# Fermi velocity and formation energy in a set of crystals that contain molybdenum

We calculated the Fermi velocity and formation energy of 12 crystals that contain molybdenum with PBEsol, using SIESTA. The results are summarized in the table.

| crystal | mean Fermi velocity (×10⁵ m/s) | formation energy (eV/atom) |
|---|---|---|
| VMoP2 (Imm2) | 3.7 | -0.83 |
| AlOs2Mo (Heusler) | 3.6 | -0.14 |
| TiMoN2 (P-3m1) | 3.7 | -1.40 |
| TiMo (P2_1/m) | 3.3 | -0.10 |
| CoNiMo (P3m1) | 3.1 | 0.22 |
| Ta3Mo (P2/m) | 4.7 | -0.06 |
| NiMoSi (half-Heusler) | 2.1 | 0.00 |
| MoSiC2 (P-4m2) | 3.9 | 0.41 |
| Pd3Mo (I4/mmm) | 3.8 | -0.09 |
| CrMo2 (I4/mmm) | 5.8 | 0.08 |
| HfMoN2 (P-3m1) | 3.9 | -1.26 |
| TaMoC2 (P-6m2) | 3.7 | -0.29 |

Among these crystals, CrMo2 has the highest Fermi velocity (5.8 ×10⁵ m/s) and NiMoSi the lowest (2.1 ×10⁵ m/s). No clear trend links the Fermi velocity to the formation energy in the data shown.